VASP calculations with r2SCAN give the volume per atom and formation energy of the 11 crystals of three elements listed here. Mean atomic masses derive from the chemical formulas, not from the calculations.

```
crystal,volume per atom (Å³),mean atomic mass (u),formation energy (eV/atom)
Al4InN5 (R-3m),9.09,29.3,-1.0941
LiMoC2 (R-3m),10.56,31.7,0.4964
ZrTi4N5 (R-3m),10.03,35.3,-1.9452
MgZn4O5 (R-3m),9.66,36.6,-1.8541
CoNi3Si8 (P4/mmm),12.75,38.3,-0.3962
Ni7PdSi8 (Cm),12.29,46.4,-0.4636
HfTi2N3 (P-3m1),10.24,52.7,-1.9628
MgBe3Te4 (P-43m),25.36,70.2,-0.5467
Sr4Te3S (Pm-3m),35.49,95.7,-2.0764
AlAgAu (R3m),16.78,110.6,-0.1338
Pt4Si3Ge (Pmc2_1),15.45,117.2,-0.6329
```

Volume per atom and mean atomic mass tend to increase together across the table. An exception is LiMoC2: its volume per atom is larger than that of MgZn4O5 (10.56 Å³ against 9.66 Å³), yet its mean atomic mass is lower (31.7 u against 36.6 u). Likewise, the larger volume per atom of CoNi3Si8 relative to HfTi2N3 (12.75 Å³ vs. 10.24 Å³) coincides with a lower mean atomic mass (38.3 u vs. 52.7 u). The mean volume per atom is 9.79 Å³ for the 3 crystals that contain nitrogen and 17.29 Å³ for all others. The volume per atom is largest for Sr4Te3S, at 35.49 Å³, and smallest for Al4InN5, at 9.09 Å³.